Table of elastic constant C11, Poisson's ratio, effective hole mass and elastic constant C44 for crystals that contain sulfur

This page collects calculated elastic constant C11, Poisson's ratio, effective hole mass and elastic constant C44 for 6 crystals that contain sulfur. The calculations used rVV10 in the unnamed code.

| crystal | structure | C11 (GPa) | Poisson's ratio | hole mass (mₑ) | C44 (GPa) |
|---|---|---|---|---|---|
| Pt3SnS8 | P-3m1 | 170.8 | 0.238 | 0.550 | 19.6 |
| V2Pd3S8 | P-3m1 | 31.1 | 0.312 | 1.108 | 10.7 |
| GaInS2 | P6_3mc | 83.0 | 0.275 | 0.217 | 9.1 |
| InBiS3 | R3m | 78.0 | 0.349 | 0.647 | 10.9 |
| Ga3InS4 | P3m1 | 94.4 | 0.258 | 0.282 | 10.5 |
| CS2 | Pa-3 | 11.9 | 0.333 | 1.515 | 4.3 |

On the whole, the effective hole mass is smaller in crystals whose elastic constant C11 is higher. The tendency does not hold for Pt3SnS8 compared with GaInS2. Pt3SnS8 has the higher elastic constant C11, 170.8 GPa against 83.0 GPa. Its effective hole mass of 0.550 mₑ is still larger than the 0.217 mₑ of GaInS2. Of all entries, CS2 has the largest effective hole mass, 1.515 mₑ. GaInS2 has the smallest one, 0.217 mₑ.